## Values of density of states near the Fermi level and defect formation energy in gold vacancies

The table lists the density of states near the Fermi level and defect formation energy of 6 gold vacancies. All values come from calculations with PBEsol in SIESTA.

```
crystal,crystal structure,defect,DOS within 0.4 eV of the Fermi level (states/eV per atom),defect formation energy (eV)
Mg6AgAu,P4/mmm,"Au vacancy, cell of 31 atoms",0.330,2.2
Li2AuGe,F-43m,"Au vacancy, cell of 31 atoms",0.270,1.9
Ni2AuSn,Heusler,"Au vacancy, cell of 31 atoms",0.580,1.4
In3Au2Sn,R3m,"Au vacancy (next to 7 In and 1 Sn), cell of 23 atoms",0.391,0.9
Au5Sb,R32,"Au vacancy (next to 10 Au and 2 Sb), cell of 23 atoms",0.316,0.8
Na2Au,I4/mcm,"Au vacancy, cell of 23 atoms",0.287,0.6
```

The table reveals no clear link between the density of states near the Fermi level and the defect formation energy. The Au vacancy in Mg6AgAu shows the highest defect formation energy in the table, at 2.2 eV, while the Au vacancy in Na2Au shows the lowest defect formation energy, at 0.6 eV. All defects carry no charge. Their energies assume that atoms are exchanged with the pure elements.